Crystals that contain silicon: mean nearest-neighbour distance and formation energy

The table lists the mean nearest-neighbour distance and formation energy of 15 crystals that contain silicon. All values were calculated with PBE in ABINIT 10.8.3.

```
crystal           mean nearest-neighbour distance (Å)  formation energy (eV/atom)
RuSi (CsCl type)                                 2.54                      −0.626
Ru4Si3Sn (R3)                                    2.45                      −0.392
ZrSiC2 (P6_3mc)                                  1.96                      −0.031
WSi2GeO8 (Pm)                                    1.83                      −2.090
MgSiO3 (Ibam)                                    1.70                      −2.757
Ru4Si3Pb (R3)                                    2.46                      −0.190
SiGeO4 (Cmmm)                                    1.82                      −2.049
CdSiN2 (P-6m2)                                   2.14                       0.717
TiSiSN2 (Cm)                                     1.86                      −1.051
Si3Sn5 (P-43m)                                   2.68                       0.143
MgSiO3 (R-3)                                     1.83                      −2.678
MoSi2 (I4/mmm)                                   2.61                      −0.487
NaAlSi2O6 (C2/c)                                 1.73                      −2.715
ZnSiP2 (Ama2)                                    2.27                      −0.263
SiO2 (P3_121)                                    1.62                      −2.763
```

The formation energy and the mean nearest-neighbour distance tend to rise together. A higher formation energy mostly goes with a larger mean nearest-neighbour distance. ZrSiC2 is an exception. Its formation energy is higher than that of RuSi (−0.031 eV/atom against −0.626 eV/atom). But its mean nearest-neighbour distance is smaller: 1.96 Å against 2.54 Å. Mean formation energy of the 6 crystals that contain oxygen: −2.509 eV/atom. Mean formation energy of the others: −0.242 eV/atom. The formation energy is highest for CdSiN2 (0.717 eV/atom) and lowest for SiO2 (−2.763 eV/atom).

Whether all of these crystals can be made is not settled by these calculations. Some are only on paper.